### Films with (100) faces that contain oxygen and their net spin moment per atom, surface energy and mean nearest-neighbour distance

We tabulate the net spin moment per atom, surface energy and mean nearest-neighbour distance for 10 films with (100) faces that contain oxygen. Every entry was calculated. The method is r2SCAN, and the program is the unnamed code.

```
crystal            crystal structure    film  net moment per atom (μB)  surface energy (J/m²)  mean nearest-neighbour distance (Å)
CaRuO3(100)                     Pnma   5.5 Å                      0.40                  1.388                               1.9704
Sr2CoCu2S2O2(100)             I4/mmm   3.8 Å                      0.31                  0.742                               2.2097
VO2(100)                        Pnma   9.3 Å                      0.33                  0.527                               1.8114
BaY2NiO5(100)                   Immm   3.7 Å                      0.22                  1.148                               2.1683
Mg4NiO5(100)                    C2/m  17.1 Å                      0.20                  3.433                               2.0264
TiNbO4(100)                    I-4m2   5.9 Å                      0.06                  0.864                               1.8977
CaVO3(100)                      Pnma  10.6 Å                      0.20                  0.945                               1.9277
Sr2Fe2Se2OF2(100)             I4/mmm   4.0 Å                      0.89                  0.656                               2.3093
SmClO(100)                    P4/nmm   3.9 Å                      1.67                  0.310                               2.4179
NiAsO4(100)                   I4_1md   9.3 Å                      0.17                  0.730                               1.8051
```

The net spin moment per atom ranges from 0.06 μB to 1.67 μB. The low end is TiNbO4(100). The high end is SmClO(100). Crystals with a larger mean nearest-neighbour distance mostly have a larger net spin moment per atom as well. This is a tendency, not a strict rule. Compare Mg4NiO5(100) with VO2(100). The mean nearest-neighbour distance is larger for Mg4NiO5(100), at 2.0264 Å against 1.8114 Å. The net spin moment per atom of Mg4NiO5(100), 0.20 μB, is nevertheless smaller than that of VO2(100), 0.33 μB. Sr2CoCu2S2O2(100) and CaRuO3(100) likewise go against the tendency. The mean nearest-neighbour distance of Sr2CoCu2S2O2(100) (2.2097 Å) is larger than that of CaRuO3(100) (1.9704 Å). Even so, the net spin moment per atom of Sr2CoCu2S2O2(100) (0.31 μB) is smaller than that of CaRuO3(100) (0.40 μB).